### Minimum direct gaps of crystals that contain boron

This entry holds the minimum direct gaps of 9 crystals that contain boron, as calculated with HSE06@PBE in GPAW. These calculations start from structures relaxed earlier with rev-vdW-DF2. Unlike the other columns, the mean atomic mass is taken from the formula rather than calculated.

| crystal | mean atomic mass (u) | minimum direct gap (eV) |
|---|---|---|
| BN (zinc blende) | 12.41 | 10.58 |
| BN (NiAs type) | 12.41 | 6.50 |
| AlBN2 (P3m1) | 16.45 | 3.00 |
| AlB3P2N2 (Pmm2) | 18.67 | 2.06 |
| Al2B2AsN3 (Pmm2) | 24.07 | 2.04 |
| GaInBN3 (Cmcm) | 39.56 | 1.83 |
| YGaBN3 (Cmcm) | 35.24 | 1.80 |
| AlBP2 (Pmm2) | 24.93 | 1.42 |
| GaB3P2N2 (Pmm2) | 24.01 | 1.37 |

There is a tendency for the minimum direct gap to go down as the mean atomic mass goes up, with some exceptions. Compare GaInBN3 and GaB3P2N2: mean atomic mass 39.56 u and 24.01 u, minimum direct gap 1.83 eV and 1.37 eV. Here the crystal with the higher mean atomic mass has the larger minimum direct gap, against the trend. The minimum direct gap is largest for BN (zinc blende), with 10.58 eV, and smallest for GaB3P2N2, with 1.37 eV. Among the 3 crystals that contain phosphorus, the mean minimum direct gap is 1.62 eV, compared with 4.29 eV for the remaining ones.